Using LDA in VASP 6.6.1, we calculated the work function and density of states near the Fermi level of 16 films with (11-20) faces, and the results are listed below. For the record, r2SCAN was used to relax the crystal structures before these values were calculated.

| crystal | crystal structure | film | work function (eV) | DOS within 0.2 eV of the Fermi level (states/eV per atom) |
|---|---|---|---|---|
| Y2C(11-20) | R-3m | 5.3 Å | 3.14 | 1.226 |
| ThAg2(11-20) | P6/mmm | 12.0 Å | 4.05 | 1.019 |
| ThPb(11-20) | R-3m | 8.7 Å | 3.47 | 0.844 |
| CdSnAs2(11-20) | R-3m | 6.0 Å | 4.74 | 0.810 |
| TiMoC2(11-20) | R-3m | 7.6 Å | 4.32 | 0.605 |
| MoN(11-20) | WC type | 10.0 Å | 4.63 | 0.561 |
| MoB2(11-20) | P6/mmm | 13.6 Å | 5.53 | 0.536 |
| CuAuSn2(11-20) | P312 | 7.3 Å | 4.47 | 0.529 |
| MoSiC2(11-20) | P3m1 | 7.7 Å | 4.87 | 0.520 |
| CuAuSnBi(11-20) | P3m1 | 6.5 Å | 4.71 | 0.513 |
| AgPtBi2(11-20) | P-3m1 | 8.9 Å | 4.60 | 0.499 |
| ZrB2(11-20) | P6/mmm | 7.9 Å | 4.18 | 0.454 |
| LiMoC2(11-20) | R-3m | 9.2 Å | 4.88 | 0.400 |
| Al3NiPt(11-20) | P3m1 | 8.2 Å | 4.92 | 0.339 |
| CaSiGe(11-20) | R3m | 11.7 Å | 3.32 | 0.277 |
| NbAlN2(11-20) | R-3m | 8.7 Å | 3.78 | 0.206 |

In this table, density of states near the Fermi level and work function show no clear relation to each other. Of all entries, Y2C(11-20) has the highest density of states near the Fermi level at 1.226 states/eV per atom, and NbAlN2(11-20) has the lowest density of states near the Fermi level at 0.206 states/eV per atom.